Calculations with PBE, run in VASP, supply the effective hole mass, volume per atom, density and minimum direct gap of the 6 crystals of three elements in the table.

```
crystal  structure  hole mass (mₑ)  volume per atom (Å³)  density (g/cm³)  minimum direct gap (eV)
Ge3Te2S      P-3m1           0.033                  24.6             5.68                     0.37
Ga2InP3     Cmc2_1           0.210                  22.6             4.26                     1.03
RbTlF4      P4/mbm           1.335                  20.4             4.97                     2.76
ScIn2N3     Cmc2_1           1.557                  15.6             5.63                     1.64
TiSiC2          Pm           2.447                  11.8             3.51                     1.29
SiGeO4      I4_1md           1.312                   9.0             5.08                     2.68
```

On the whole, the volume per atom falls as the effective hole mass rises: where the effective hole mass is larger, the volume per atom is mostly smaller. ScIn2N3 and SiGeO4 run against this trend: ScIn2N3 has the larger effective hole mass (1.557 mₑ against 1.312 mₑ), yet its volume per atom is larger, 15.6 Å³ against 9.0 Å³. The effective hole mass hardly separates RbTlF4 from SiGeO4, at 1.335 mₑ and 1.312 mₑ, while the volume per atom does, at 20.4 Å³ and 9.0 Å³. Ge3Te2S has the largest volume per atom in the table, 24.6 Å³, and SiGeO4 the smallest, 9.0 Å³.